**Results for point defects in crystals that contain nitrogen: maximum shift of a host atom, density of states near the Fermi level, outward shift of the neighbours and defect formation energy**

Using VASP and LDA, we obtained the maximum shift of a host atom, density of states near the Fermi level, outward shift of the neighbours and defect formation energy of 15 point defects in crystals that contain nitrogen, listed in the table that follows.

```
crystal   crystal structure                                                                       defect  max. shift of a host atom (Å)  DOS within 0.4 eV of the Fermi level (states/eV per atom)  mean outward shift of neighbours (Å)  defect formation energy (eV)
Ta2NbN3                 P-6                                          Ta-on-Nb antisite, cell of 36 atoms                            0.0                                                      0.114                                 -0.01                          0.01
Ti2CN                  R-3m  N-on-C antisite, +1.5% biaxial strain in the (0001) plane, cell of 28 atoms                            0.0                                                      0.326                                  0.01                         -2.48
ZrHfCN                  R3m                                            C-on-N antisite, cell of 28 atoms                            0.0                                                      0.232                                  0.00                          2.48
WMo3N4                P-3m1                             W-on-Mo antisite (site 1 of 2), cell of 32 atoms                            0.0                                                      0.400                                 -0.01                          0.25
HfWN                   P31m                                           Hf-on-W antisite, cell of 27 atoms                            0.1                                                      0.310                                  0.06                         -1.65
HfTi2N2O               I4mm                                          Ti-on-Hf antisite, cell of 30 atoms                            0.1                                                      0.452                                 -0.04                         -0.13
W2MoN3                P-6m2                                                 Mo vacancy, cell of 23 atoms                            0.1                                                      0.442                                  0.02                         -0.64
VW2N3                   R32                                                  V vacancy, cell of 23 atoms                            0.1                                                      0.325                                  0.07                          0.71
Ti3CN2               P2_1/m                                                  C vacancy, cell of 23 atoms                            0.1                                                      0.368                                  0.07                          1.06
WMoN2                  P3m1                                   Mo vacancy (site 2 of 2), cell of 31 atoms                            0.1                                                      0.351                                  0.00                          0.18
MoN                  P6_3mc                                    N vacancy (site 2 of 2), cell of 31 atoms                            0.1                                                      0.434                                  0.03                          0.81
HfNbCN                  R3m                                                 Nb vacancy, cell of 27 atoms                            0.1                                                      0.251                                  0.07                          3.93
Ti4CN                  Cmmm                           Ti vacancy (next to 1 C and 2 N), cell of 23 atoms                            0.1                                                      0.706                                  0.05                          4.61
NbW2C2N                P3m1                            W vacancy (next to 3 C and 3 N), cell of 23 atoms                            0.1                                                      0.372                                  0.10                          5.67
TiMoN2                P-6m2                                                 Mo vacancy, cell of 35 atoms                            0.2                                                      0.444                                  0.12                          3.34
```

The outward shift of the neighbours and the maximum shift of a host atom largely go together in this set: a larger outward shift of the neighbours usually comes with a larger maximum shift of a host atom. The trend does not hold for the N-on-C antisite in Ti2CN and the Ti-on-Hf antisite in HfTi2N2O. Although the outward shift of the neighbours of the N-on-C antisite in Ti2CN is larger (0.01 Å versus -0.04 Å), its maximum shift of a host atom (0.0 Å) is smaller than that of the Ti-on-Hf antisite in HfTi2N2O (0.1 Å).